Sheets that contain hydrogen compared by ionisation energy and electron affinity

This table covers 10 sheets that contain hydrogen. Their ionisation energy and electron affinity were calculated in VASP at the PBE+D3(BJ) level.

```
crystal           form  ionisation energy (eV)  electron affinity (eV)
Mg2H2O3   single layer                   3.790                    1.09
MgH2O2        2 layers                   4.429                    1.07
CdH2O2    single layer                   4.465                    2.20
CaCdH4O4      3 layers                   4.551                    1.82
HC        single layer                   4.708                    1.27
SrH4O3    single layer                   5.753                    1.37
NaBH4O4       2 layers                   5.818                    1.16
CaHBr     single layer                   6.858                    2.62
CuH2SO5       2 layers                   7.001                    6.38
ZrV2H2O6      2 layers                   7.821                    5.16
```

Crystals with a higher ionisation energy tend to have a larger electron affinity as well. Compare NaBH4O4 and CdH2O2: NaBH4O4 has the higher ionisation energy, 5.818 eV against 4.465 eV, yet its electron affinity of 1.16 eV is smaller than the 2.20 eV found for CdH2O2. The largest electron affinity in the table belongs to CuH2SO5 (6.38 eV), the smallest to MgH2O2 (1.07 eV).